### Elastic constant C13, shear modulus and transverse speed of sound of crystals of space group P-3m1

For this exercise we take 14 crystals of space group P-3m1 and tabulate their elastic constant C13, shear modulus and transverse speed of sound, values that were calculated with MACE-MPA-0 using MACE. Whether every crystal in the list can be made is not something these calculations reveal, and some of them exist only on paper.

| crystal | C13 (GPa) | shear modulus (GPa) | transverse speed of sound (km/s) |
|---|---|---|---|
| MgBe2As2 | 39.40 | 38 | 3.13 |
| Cd3SeS2 | 47.63 | 28 | 2.16 |
| PdPtTe2 | 84.80 | 18 | 1.33 |
| Zr4Nb2CN5 | 173.48 | 155 | 4.57 |
| Mg3AsP | 32.59 | 14 | 2.24 |
| SrPbO2 | 34.86 | 25 | 1.81 |
| TiNb2N3 | 258.46 | 113 | 3.93 |
| Y2O3 | 101.97 | 47 | 2.94 |
| BaSr2Hf3O9 | 103.99 | 97 | 3.57 |
| Ba2SrNb3O9 | 122.40 | 72 | 3.41 |
| TiTa2SiC2 | 131.91 | 62 | 2.48 |
| TaAlN2 | 101.01 | 151 | 3.88 |
| LuScTi2O6 | 119.97 | 58 | 3.20 |
| BaMg2P2 | 34.94 | 39 | 3.44 |

Broadly speaking, the crystals with a higher shear modulus are also those with a higher transverse speed of sound, though the link is a tendency rather than a rule. A case that runs against it is TiTa2SiC2, whose shear modulus of 62 GPa exceeds the 39 GPa of BaMg2P2, while its transverse speed of sound of 2.48 km/s is lower than the value for BaMg2P2, 3.44 km/s. The 3 crystals that contain nitrogen have a mean transverse speed of sound of 4.13 km/s, while the others average 2.70 km/s.